## Computed band gap and effective electron mass across sheets that contain selenium

The table lists band gap and effective electron mass for 7 sheets that contain selenium, all calculated with AM05 in SIESTA 5.4.2. All crystal structures had first been relaxed with PBEsol.

| crystal | band gap (eV) | electron mass (mₑ) |
|---|---|---|
| Ga2Sb2Te2SeS3 | 0.7 | 0.7 |
| Sc2Sb2Te2SeS3 | 1.0 | 0.6 |
| In2Sb2Te2SeS3 | 0.9 | 0.5 |
| Mo2SeS3 | 1.7 | 0.5 |
| W2SeS3 | 1.9 | 0.4 |
| Sb2As2Te2SeS3 | 0.7 | 0.3 |
| Bi2Sb2Te2SeS3 | 0.8 | 0.2 |

No clear trend links the band gap to the effective electron mass here.